Listed in this table are 8 crystals of space group P-3m1 that contain arsenic, together with their lattice parameter a and minimum direct gap. All values were calculated with PBE using Quantum ESPRESSO 7.5.

| crystal | a (Å) | minimum direct gap (eV) |
|---|---|---|
| CaMg2As2 | 4.378 | 1.5 |
| CaCd2As2 | 4.454 | 0.2 |
| SrZn2As2 | 4.256 | 0.3 |
| Hf2As2S | 3.769 | 0.8 |
| CaZn2As2 | 4.189 | 0.4 |
| BaMg2As2 | 4.517 | 1.3 |
| SrMg2As2 | 4.444 | 1.5 |
| Mg2CdAs2 | 4.365 | 0.2 |

For the crystals listed, knowledge of the minimum direct gap gives little indication of the lattice parameter a.